**Computed density, mean nearest-neighbour distance and minimum direct gap of crystals of space group Pm**

The table below lists the density, mean nearest-neighbour distance and minimum direct gap of 12 crystals of space group Pm, calculated with PBE in VASP 6.6.1.

| crystal | density (g/cm³) | mean nearest-neighbour distance (Å) | minimum direct gap (eV) |
|---|---|---|---|
| HfSi5N8 | 4.40 | 1.760 | 2.995 |
| Zr3Si3N8 | 4.09 | 1.834 | 1.943 |
| YGa2BN4 | 5.34 | 1.816 | 1.933 |
| Si5PbN8 | 4.68 | 1.772 | 1.638 |
| AlGa6InP8 | 3.90 | 2.388 | 1.304 |
| Na2BiH2I | 4.24 | 2.324 | 1.036 |
| YScBN3 | 3.96 | 1.822 | 0.985 |
| MgZn7O8 | 5.11 | 1.998 | 0.966 |
| V3Bi3N8 | 6.05 | 1.920 | 0.786 |
| NbBiTe5 | 4.16 | 2.702 | 0.576 |
| Zn7HgTe7Se | 5.71 | 2.650 | 0.442 |
| Si3Ge5 | 4.12 | 2.427 | 0.274 |

The minimum direct gap and the mean nearest-neighbour distance tend to move in opposite directions in this table, although not every pair of crystals follows the pattern. One exception is AlGa6InP8, whose minimum direct gap of 1.304 eV is larger than the 0.786 eV of V3Bi3N8, whilst its mean nearest-neighbour distance, 2.388 Å, is larger than 1.920 Å. With 2.702 Å, the mean nearest-neighbour distance of NbBiTe5 is the largest in this table. The mean nearest-neighbour distance of HfSi5N8, 1.760 Å, is the smallest.